Crystals of two elements: minimum direct gap, Poisson's ratio and elastic constant C33

The table below lists the minimum direct gap, Poisson's ratio and elastic constant C33 of 9 crystals of two elements, all calculated with PBE in GPAW 26.7.0.

```
crystal  structure  minimum direct gap (eV)  Poisson's ratio  C33 (GPa)
Si3N4       P6_3/m                    4.451           0.2848        517
SiC       wurtzite                    3.936           0.1670        532
InF3          R-3c                    3.859           0.1042         65
AlAs      wurtzite                    1.679           0.2604        141
GeC3         P-4m2                    1.350           0.1606        605
Mg3As2       P-3m1                    0.867           0.3129         90
CrSi2       P6_422                    0.518           0.1889        418
GeSe           R3m                    0.477           0.2191         36
Na3P      P6_3/mmc                    0.416           0.2590         60
```

The Poisson's ratio and the elastic constant C33 do not appear to be related in any clear way for these crystals.